We calculated minimum direct gaps for 10 crystals of space group Cmmm. The method was PBEsol, and the program was SIESTA. Structure relaxation was done separately, with r2SCAN. The mean atomic mass comes directly from the formula, not from the calculations.

```
crystal    mean atomic mass (u)  minimum direct gap (eV)
YNbO4                      41.0                     2.32
LaNbO4                     49.3                     2.27
HfSnO4                     60.2                     2.14
ScNbO4                     33.6                     2.11
Hf3SnO8                    65.2                     2.02
ZrSiGe2O8                  32.7                     1.95
Hf3TiO8                    59.3                     1.67
TaNbO5                     50.6                     1.13
WSO6                       39.0                     0.93
ZnPt3O6                    74.7                     0.27
```

No clear pattern links the mean atomic mass to the minimum direct gap in this set. In the series ScNbO4 2.11 eV, YNbO4 2.32 eV, LaNbO4 2.27 eV, one element moves down a group. The minimum direct gap does not change in one direction throughout. The largest minimum direct gap belongs to YNbO4. The smallest belongs to ZnPt3O6.